Computed estimated Vickers hardness, Poisson's ratio and transverse speed of sound in crystals that contain aluminium

The table lists 11 crystals that contain aluminium with their estimated Vickers hardness, Poisson's ratio and transverse speed of sound, all calculated with PET-OMat-S in UPET.

| crystal | structure | estimated Vickers hardness (GPa) | Poisson's ratio | transverse speed of sound (km/s) |
|---|---|---|---|---|
| Al2InB3Sb3As3 | Cm | 5 | 0.279 | 2.502 |
| AlGaIn2BSb5 | C2 | 4 | 0.276 | 2.172 |
| AlIn2AsP2 | I-4m2 | 5 | 0.274 | 2.767 |
| AlGa2InSb3As | Cm | 4 | 0.264 | 2.264 |
| Al8SbAs2P5 | R3m | 6 | 0.262 | 3.695 |
| Al4Ga2Sb3P3 | Pm | 5 | 0.259 | 2.939 |
| Al4As3P | P-43m | 6 | 0.257 | 3.524 |
| Al2Ga2InN5 | R3m | 14 | 0.254 | 4.290 |
| Al5GaSb2As4 | Cm | 5 | 0.250 | 2.960 |
| Al3GaSbAs3 | Ima2 | 5 | 0.247 | 2.955 |
| AlGa5As2P4 | Cm | 7 | 0.237 | 3.316 |

No crystal here has a transverse speed of sound above that of Al2Ga2InN5, which is 4.290 km/s, and none has one below that of AlGaIn2BSb5, which is 2.172 km/s. Crystals with a higher transverse speed of sound mostly have a higher estimated Vickers hardness as well, though not in every case. Al8SbAs2P5 and AlGa5As2P4 go the other way. Although the transverse speed of sound of Al8SbAs2P5 is higher (3.695 km/s versus 3.316 km/s), its estimated Vickers hardness of 6 GPa is lower than the 7 GPa found for AlGa5As2P4.